## Crystals that contain silicon: calculated band gap and formation energy

The band gap and formation energy shown here for 10 crystals that contain silicon were obtained by calculation, with PBE as the method and VASP as the program. The mean atomic mass comes straight from the formula and is not an outcome of the calculations.

| crystal | band gap (eV) | mean atomic mass (u) | formation energy (eV/atom) |
|---|---|---|---|
| Si3GeO8 (P312) | 4.24 | 24 | -2.4955 |
| ZrTiSi2O8 (Pmm2) | 3.51 | 27 | -2.8983 |
| SiGe2SnO8 (Immm) | 1.63 | 35 | -1.8003 |
| SiSn3O8 (P2/m) | 1.08 | 43 | -1.7912 |
| Zr5SiN8 (F-43m) | 0.73 | 43 | -1.3356 |
| Si3GeSnC (Cm) | 0.00 | 48 | 0.3807 |
| Hf2SiPb (Pmn2_1) | 0.00 | 148 | -0.1833 |
| Co2Ni2PtSi3 (Pm) | 0.00 | 64 | -0.3078 |
| YRu2ReSi2 (Cmmm) | 0.00 | 89 | -0.5058 |
| Si4Ge4PbC (R3m) | 0.00 | 62 | 0.4017 |

Averaged over the 4 crystals that contain oxygen, the band gap comes to 2.62 eV. For the remaining crystals the mean is 0.12 eV. The mean atomic mass and the band gap tend to run against each other. Where the mean atomic mass is higher, the band gap is mostly smaller.